**Density, Poisson's ratio, Young's modulus and transverse speed of sound across crystals of four elements**

Below are 8 crystals of four elements. The density, Poisson's ratio, Young's modulus and transverse speed of sound in the table come from MACE-MPA-0 calculations run in MACE.

| crystal | structure | density (g/cm³) | Poisson's ratio | Young's modulus (GPa) | transverse speed of sound (km/s) |
|---|---|---|---|---|---|
| SrNiWAs2 | I-4m2 | 7.834 | 0.35 | 65.08 | 1.8 |
| BaSr2PbO | P4/mmm | 5.905 | 0.22 | 68.84 | 2.2 |
| SrCaPt3O8 | R3m | 7.606 | 0.35 | 100.03 | 2.2 |
| K2NbBiO6 | R3 | 4.678 | 0.30 | 70.64 | 2.4 |
| Sc3Ta3Al2N2 | Amm2 | 7.978 | 0.26 | 159.85 | 2.8 |
| HfTaNbN3 | I4mm | 12.102 | 0.35 | 303.20 | 3.0 |
| Ca6SiBiN2 | Fm-3m | 3.538 | 0.21 | 80.80 | 3.1 |
| ZrGe2SnO8 | P-1 | 6.429 | 0.27 | 287.06 | 4.2 |

There is a tendency for the Young's modulus to be higher where the transverse speed of sound is higher. An exception to this is Ca6SiBiN2 compared with Sc3Ta3Al2N2. Its transverse speed of sound is higher (3.1 km/s against 2.8 km/s), and still its Young's modulus (80.80 GPa) is lower than that of Sc3Ta3Al2N2 (159.85 GPa). SrNiWAs2 sits at the low end with a transverse speed of sound of 1.8 km/s, and ZrGe2SnO8 at the high end with 4.2 km/s.